Crystals that contain vanadium: shear modulus, Poisson's ratio and volume per atom

This table lists the shear modulus, Poisson's ratio and volume per atom of 11 crystals that contain vanadium. We calculate all values with PET-OMat-S in UPET. These calculations do not show whether all of these crystals can be made, and some exist only on paper.

| crystal | structure | shear modulus (GPa) | Poisson's ratio | volume per atom (Å³) |
|---|---|---|---|---|
| VZn2BO6 | R3 | 49.43 | 0.329 | 10.043 |
| Zr2Ti2VN5 | R3m | 138.86 | 0.265 | 10.458 |
| Ta3VC4 | C2/m | 174.68 | 0.254 | 10.770 |
| VNi2Si | Pmm2 | 52.25 | 0.377 | 11.597 |
| HfVMo2O8 | C222 | 31.25 | 0.415 | 13.066 |
| V8Pt | I4/mmm | 56.18 | 0.366 | 13.606 |
| VSiGe | F222 | 112.85 | 0.206 | 13.810 |
| Ti3VSi8 | Amm2 | 91.43 | 0.225 | 14.049 |
| TaVMo2P4 | Pmm2 | 123.37 | 0.234 | 14.563 |
| Ti2V2Si3Sn | Pm | 62.41 | 0.301 | 15.493 |
| Nb3VP4 | Pmm2 | 111.96 | 0.233 | 15.552 |

Crystals with a higher shear modulus mostly have a lower Poisson's ratio. Zr2Ti2VN5 breaks the pattern relative to Ti3VSi8. Its shear modulus is higher (138.86 GPa against 91.43 GPa), while its Poisson's ratio is higher (0.265 against 0.225). At 0.415, the Poisson's ratio of HfVMo2O8 is the highest in the table. VSiGe sits at the other end with 0.206.